Table of formation energy and density of states near the Fermi level: crystals of two elements

GPAW calculations with r2SCAN gave the formation energy and density of states near the Fermi level of the 7 crystals of two elements set out in the table. Unlike the other columns, the mean atomic mass is not a computed quantity but follows from the formula.

```
crystal  structure  formation energy (eV/atom)  DOS within 0.2 eV of the Fermi level (states/eV per atom)  mean atomic mass (u)
LiCu5       P6/mmm                      0.0492                                                      0.284                 54.11
ZnAg     CsCl type                     -0.0280                                                      0.235                 86.62
NbW6          C2/m                     -0.0389                                                      0.354                170.85
Cu5Pt         Cmmm                     -0.1021                                                      0.293                 85.47
Pt7Sb        Fm-3m                     -0.1060                                                      1.045                185.92
Pd2Ge     P6_3/mmc                     -0.3727                                                      0.482                 95.16
TiAl          Cmcm                     -0.3995                                                      0.715                 37.42
```

Of the crystals listed, Pt7Sb has the highest density of states near the Fermi level, at 1.045 states/eV per atom, whilst ZnAg has the lowest, at 0.235 states/eV per atom. By and large, the formation energy falls as the density of states near the Fermi level rises. Crystals whose density of states near the Fermi level is higher tend to have a formation energy that is lower. Compare LiCu5 and ZnAg. Although LiCu5 has the higher density of states near the Fermi level (0.284 states/eV per atom, with 0.235 states/eV per atom for ZnAg), its formation energy is higher, at 0.0492 eV/atom against -0.0280 eV/atom.